The table lists the volume per atom and density of 9 crystals of space group I4/mmm, calculated with PET-OMAD-S in UPET 0.3.1.

\begin{tabular}{lrr}
\hline
crystal & volume per atom (Å³) & density (g/cm³) \\
\hline
SrSnBi2 & 30.029 & 8.6 \\
CaLi2 & 27.050 & 1.1 \\
Cd2SnS3 & 20.914 & 5.8 \\
Li3ICl2 & 19.940 & 3.0 \\
YAl8Cu4 & 14.897 & 4.8 \\
Hf2NbC3 & 11.785 & 11.4 \\
Ca2ZnH6 & 9.619 & 2.9 \\
Ti2VC3 & 9.487 & 5.3 \\
Li3SbO4 & 9.154 & 4.7 \\
\hline
\end{tabular}

The volume per atom showed no clear dependence on density across the table. Density was obtained as the mean atomic mass divided by the volume per atom. With the mass in u and the volume in Å³, the quotient was multiplied by 1.6605 to give g/cm³. Averaged over the 3 crystals that contain lithium, the density was 2.9 g/cm³. For the remaining crystals the mean was 6.5 g/cm³.